Table of crystals of space group P2_1/m with their volume per atom and density

Here we compare 12 crystals of space group P2_1/m by their volume per atom and density. All values come from calculations with PBE in the unnamed code.

```
crystal  volume per atom (Å³)  density (g/cm³)
TiRu4                   14.21           10.571
Si2Ge                   17.52            4.070
AlRu4                   13.90           10.300
Mg                      23.24            1.737
AlAu                    17.59           10.570
HfO2                    11.90            9.789
RbBr                    43.59            3.150
ZrNbTe3                 26.36            7.143
Sb                      30.06            6.726
Mo2Se5                  25.42            5.476
Na                      37.81            1.010
Mo2Se2S                 18.42            6.886
```

As a rule, the volume per atom is smaller where the density is higher. ZrNbTe3 runs against this tendency: its density is higher than that of Si2Ge (7.143 g/cm³ against 4.070 g/cm³), yet its volume per atom is larger (26.36 Å³ against 17.52 Å³).

The atoms of ZrNbTe3 are heavier on average than those of Si2Ge, 113 u against 43 u. This outweighs the larger volume per atom of ZrNbTe3 and makes it the denser crystal. The smallest volume per atom belongs to HfO2 (11.90 Å³), the largest volume per atom to RbBr (43.59 Å³).